# Density, volume per atom and Young's modulus for crystals of space group Cm that contain sulfur

MACE calculations with MACE-MPA-0+D3(BJ) give the density, volume per atom and Young's modulus listed here for 9 crystals of space group Cm that contain sulfur.

| crystal | density (g/cm³) | volume per atom (Å³) | Young's modulus (GPa) |
|---|---|---|---|
| Al8Se7S | 3.433 | 24.2 | 47.10 |
| Ga3InTe2SeS | 5.139 | 27.9 | 36.29 |
| MgCd2HgS4 | 4.854 | 24.7 | 38.57 |
| WSeS | 8.583 | 19.0 | 99.57 |
| Bi2Sb2Te4SeS | 7.043 | 30.2 | 45.32 |
| Ga6Se5S | 4.836 | 24.2 | 54.73 |
| Al6Se5S | 3.359 | 24.3 | 54.99 |
| Lu4S5O | 7.273 | 20.0 | 77.30 |
| Sn4Se3S5 | 5.157 | 23.4 | 56.27 |

Young's modulus ranges from 36.29 GPa for Ga3InTe2SeS to 99.57 GPa for WSeS. The Young's modulus and the volume per atom tend to move in opposite directions: a higher Young's modulus mostly comes with a smaller volume per atom. An exception: Al6Se5S has a higher Young's modulus than Al8Se7S (54.99 GPa against 47.10 GPa), while its volume per atom is larger (24.3 Å³ against 24.2 Å³).